Minimum direct gap, density, mean nearest-neighbour distance and formation energy of crystals that contain copper

For 6 crystals that contain copper, the minimum direct gap, density, mean nearest-neighbour distance and formation energy given below were obtained from PBE calculations performed in Quantum ESPRESSO.

| crystal | minimum direct gap (eV) | density (g/cm³) | mean nearest-neighbour distance (Å) | formation energy (eV/atom) |
|---|---|---|---|---|
| LiCu2SbI6 (P4/m) | 0.3 | 4.45 | 2.97 | -0.09 |
| NaCuCl2 (P4/mmm) | 1.2 | 3.35 | 2.68 | -0.99 |
| K3Cr2CuO8 (P-3m1) | 1.2 | 3.21 | 1.93 | -1.81 |
| KCuCl2 (P4/mmm) | 0.8 | 2.96 | 2.88 | -0.90 |
| Cu4SiCO6 (C2) | 1.5 | 3.69 | 1.61 | -1.04 |
| Cu2PbO2 (C2/c) | 0.8 | 7.79 | 1.95 | -0.69 |

With -0.09 eV/atom, LiCu2SbI6 shows the highest formation energy of the crystals listed, whereas K3Cr2CuO8 shows the lowest formation energy, -1.81 eV/atom. A higher formation energy generally goes with a smaller minimum direct gap in this set. The tendency does not hold for Cu4SiCO6 relative to K3Cr2CuO8: with -1.04 eV/atom against -1.81 eV/atom, Cu4SiCO6 has the higher formation energy, but its minimum direct gap of 1.5 eV is larger than that of K3Cr2CuO8, 1.2 eV. Separating the 3 crystals that contain oxygen from the others gives mean formation energy values of -1.18 eV/atom and -0.66 eV/atom, respectively.